## A table of crystals of space group Amm2 with their density and Poisson's ratio

The table below lists the density and Poisson's ratio of 9 crystals of space group Amm2, as calculated with PBE in VASP.

```
crystal     density (g/cm³)  Poisson's ratio
Ta2WCN2                14.1           0.2562
Ta2NbCN2               11.6           0.2588
NiPdGe                  9.5           0.3787
YbZrSi2                 6.7           0.2222
CdHg3SeS3               6.7           0.3573
Cu4SeS                  5.7           0.3192
AlGa3Sb2P2              4.5           0.2415
K4Ag2SbAs               3.6           0.2876
K4Ag2AsP                3.3           0.2860
```

No clear tendency links the Poisson's ratio with the density in this set of crystals.